# Computed density of states near the Fermi level, maximum shift of a host atom and outward shift of the neighbours for point defects in crystals that contain tin

We calculated the density of states near the Fermi level, maximum shift of a host atom and outward shift of the neighbours of 8 point defects in crystals that contain tin with r2SCAN in VASP 6.6.1. The table collects the results.

| crystal | crystal structure | defect | DOS within 0.4 eV of the Fermi level (states/eV per atom) | max. shift of a host atom (Å) | mean outward shift of neighbours (Å) |
|---|---|---|---|---|---|
| Al3Sn | I4/mmm | Sn vacancy, cell of 31 atoms | 0.41 | 1.151 | -0.21 |
| Si5Ge4Sn3C4 | P3m1 | C vacancy (site 1 of 4), cell of 47 atoms | 0.21 | 0.188 | -0.13 |
| Si7GeSn2 | R3m | Ge-on-Sn antisite (next to 1 Ge and 3 Si), cell of 30 atoms | 0.06 | 0.139 | -0.14 |
| Zr6AlSn | Pm-3 | Zr-on-Sn antisite, cell of 32 atoms | 1.09 | 0.062 | -0.04 |
| MgCuSn | half-Heusler | Mg vacancy, cell of 23 atoms | 0.37 | 0.037 | -0.01 |
| Si5GeSn2 | R3m | Sn-on-Ge antisite, cell of 32 atoms | 0.04 | 0.159 | 0.11 |
| SnSb | rock salt | Sb-on-Sn antisite, cell of 32 atoms | 0.43 | 0.005 | 0.01 |
| Si2Sn | P3m1 | Sn vacancy (site 2 of 4), cell of 35 atoms | 0.20 | 0.761 | -0.67 |

In the table, the largest outward shift of the neighbours belongs to the Sn-on-Ge antisite in Si5GeSn2 (0.11 Å) and the smallest outward shift of the neighbours to the Sn vacancy in Si2Sn (-0.67 Å). As a tendency, a smaller outward shift of the neighbours is found together with a larger maximum shift of a host atom. One exception is the Sn-on-Ge antisite in Si5GeSn2, whose maximum shift of a host atom (0.159 Å) is larger than that of the Zr-on-Sn antisite in Zr6AlSn (0.062 Å) while its outward shift of the neighbours (0.11 Å) is larger than that of the Zr-on-Sn antisite in Zr6AlSn (-0.04 Å).